For 11 films with (100) faces, I calculated the density of states near the Fermi level and work function with PBE as implemented in PySCF. The results are collected in the following table. The crystal structures had been relaxed with PBEsol before these calculations.

```
crystal	crystal structure	film	DOS within 0.2 eV of the Fermi level (states/eV per atom)	work function (eV)
Ag3Sb(100)	Pmmn	9.6 Å	0.2	4.34
InAu3(100)	Pmmn	4.7 Å	0.3	4.61
Pd2SiGe(100)	Pmn2_1	3.4 Å	0.4	4.57
Pt2SiGe(100)	Pmn2_1	5.5 Å	0.4	4.74
In3Bi2Sb(100)	–	8 Å, Bi at the surface	0.5	4.36
Cu3Sn(100)	Pmmn	4.3 Å	0.5	4.61
LaRu2Si2(100)	I4/mmm	6.3 Å	0.7	4.14
Cs2SnPbTe4(100)	–	7 Å, Cs at the surface	0.7	1.35
TaMo(100)	Cmmm	11.2 Å	1.1	3.89
WMo(100)	Cmmm	6.3 Å	1.2	3.99
TaW(100)	Cmmm	6.4 Å	1.5	4.01
```

Pt2SiGe(100) has the largest work function in the table, at 4.74 eV, while the smallest work function, 1.35 eV, belongs to Cs2SnPbTe4(100). Looking at the work functions and densities of states near the Fermi level together, a larger work function is mostly accompanied by a lower density of states near the Fermi level. This does not hold for Cu3Sn(100) and Ag3Sb(100). Although the work function of Cu3Sn(100) is larger (4.61 eV compared with 4.34 eV), its density of states near the Fermi level of 0.5 states/eV per atom is higher than the 0.2 states/eV per atom of Ag3Sb(100).